The table gives calculated density and effective electron mass for 14 crystals that contain caesium. The calculations were done in CP2K at the PBE+D3(BJ) level.

\begin{tabular}{lrrr}
\hline
crystal & structure & density (g/cm³) & electron mass (mₑ) \\
\hline
Cs2LiAgCl4 & P4mm & 3.6 & 0.401 \\
CsAsH2O4 & P2\_1 & 3.4 & 0.589 \\
CsRbO2 & Imm2 & 4.2 & 0.555 \\
CsSrCl3 & Cmcm & 3.2 & 0.417 \\
CsLuS2O8 & C2/m & 3.8 & 0.730 \\
Cs5RbF6 & P-3m1 & 4.4 & 0.660 \\
CsRbGeF6 & F-43m & 3.8 & 0.699 \\
CsSb4F13 & I-4 & 4.6 & 1.791 \\
CsRbSr2Cl6 & Amm2 & 3.0 & 0.420 \\
Cs3I2Br & C2/m & 4.4 & 0.297 \\
Cs2CdPbBr6 & Fm-3m & 4.7 & 0.263 \\
CsCuF2 & R-3m & 5.5 & 0.577 \\
CsO & Immm & 4.6 & 0.485 \\
Cs5KTe2H2 & I4/mmm & 4.1 & 0.410 \\
\hline
\end{tabular}

CsCuF2 comes out with the highest density in the table, 5.5 g/cm³, while CsRbSr2Cl6 has the lowest, 3.0 g/cm³. Knowing the density of a crystal in this table does not tell us much about its effective electron mass. We split the table into the 3 crystals that contain chlorine and the others. The mean density is 3.3 g/cm³ for the first group and 4.3 g/cm³ for the second.